Computed density, mean nearest-neighbour distance and band gap of crystals that contain tin

Listed here are 10 crystals that contain tin with their density, mean nearest-neighbour distance and band gap. These are calculated values, obtained with r2SCAN+rVV10 in the unnamed plane-wave code, not measurements. Unlike the other columns, the mean atomic mass was not calculated but simply taken from the formula.

| crystal | structure | density (g/cm³) | mean atomic mass (u) | mean nearest-neighbour distance (Å) | band gap (eV) |
|---|---|---|---|---|---|
| Ag3Sn | I4/mmm | 9.932 | 110.58 | 2.9632 | 0.0 |
| AuPdSn6Bi2 | C2 | 9.345 | 143.36 | 2.8272 | 0.0 |
| WSnSe4 | P3m1 | 7.235 | 103.07 | 2.6199 | 0.0 |
| Sr2HfSnO6 | P4/mmm | 6.954 | 56.84 | 2.1977 | 3.6 |
| GeSnO4 | Immm | 6.652 | 42.56 | 1.9217 | 1.9 |
| BaSrZrSnO6 | F-43m | 6.287 | 53.09 | 2.2243 | 5.1 |
| SiSnTe | P4/nmm | 6.072 | 91.46 | 2.8908 | 0.0 |
| Sn3TeSeS | P3m1 | 5.952 | 99.13 | 2.9193 | 0.4 |
| Sn2SeS | Pmc2_1 | 5.574 | 87.11 | 2.6616 | 0.7 |
| NbSn3S8 | P-3m1 | 4.308 | 58.79 | 2.5248 | 0.0 |

As a rule, crystals with a larger mean nearest-neighbour distance also have a higher mean atomic mass, though the tendency is not strict. One exception is SiSnTe. Its mean nearest-neighbour distance is larger than that of WSnSe4 (2.8908 Å against 2.6199 Å), yet its mean atomic mass is lower (91.46 u against 103.07 u). The mean nearest-neighbour distance ranges from 1.9217 Å for GeSnO4 to 2.9632 Å for Ag3Sn.